For this report I calculated the mean nearest-neighbour distance, density and minimum optical phonon frequency of 17 crystals that contain lead, using PBE in CP2K, and the results are gathered in the table below.

| crystal | structure | mean nearest-neighbour distance (Å) | density (g/cm³) | min. optical phonon at Γ (cm⁻¹) |
|---|---|---|---|---|
| Zr2Pb3O7 | I4/mmm | 2.2155 | 8.2 | -106.9 |
| TiPbSeO2 | P4/mmm | 2.3001 | 7.2 | -386.9 |
| GePb3C2 | I-4m2 | 2.4576 | 8.2 | 36.5 |
| Ge3Pb | P-6m2 | 2.5565 | 6.2 | 23.2 |
| Pb3C | P-4m2 | 2.5968 | 9.0 | 26.4 |
| LiPbAs | P4_2/mmc | 2.6469 | 5.5 | -114.1 |
| CaCu2PbSe4 | P4/mmm | 2.6534 | 5.9 | 30.7 |
| PtPb | NiAs type | 2.8440 | 14.2 | 70.1 |
| HgPbTeSe | Pmm2 | 2.8521 | 6.5 | 13.8 |
| CdPbTeSe | P3m1 | 2.8585 | 5.8 | 10.9 |
| SnPb3Se2S2 | Pmmm | 3.0281 | 7.1 | -77.7 |
| HgPb3Se4 | R-3m | 3.0467 | 8.2 | 29.5 |
| Pb3Se2S | P-3m1 | 3.0651 | 7.7 | 40.0 |
| Ca2PbBr6 | P-3m1 | 3.1014 | 4.4 | 35.0 |
| Pb4P | I4/mmm | 3.2140 | 9.8 | 15.3 |
| GaPb4 | I4/mmm | 3.3803 | 10.0 | -78.4 |
| Cs2SnPbI6 | P4/mmm | 3.4413 | 4.3 | -58.3 |

The density and the minimum optical phonon frequency do not appear to be related in any obvious way here. TiPbSeO2 and SnPb3Se2S2 have almost the same density (7.2 g/cm³ and 7.1 g/cm³), but their minimum optical phonon frequency differs clearly, at -386.9 cm⁻¹ and -77.7 cm⁻¹. PtPb comes out with the highest density in the table, 14.2 g/cm³, whilst Cs2SnPbI6 has the lowest density, 4.3 g/cm³.

Following the usual convention, imaginary phonon frequencies are given in the table as negative numbers. A structure with such a frequency is not stable in this form.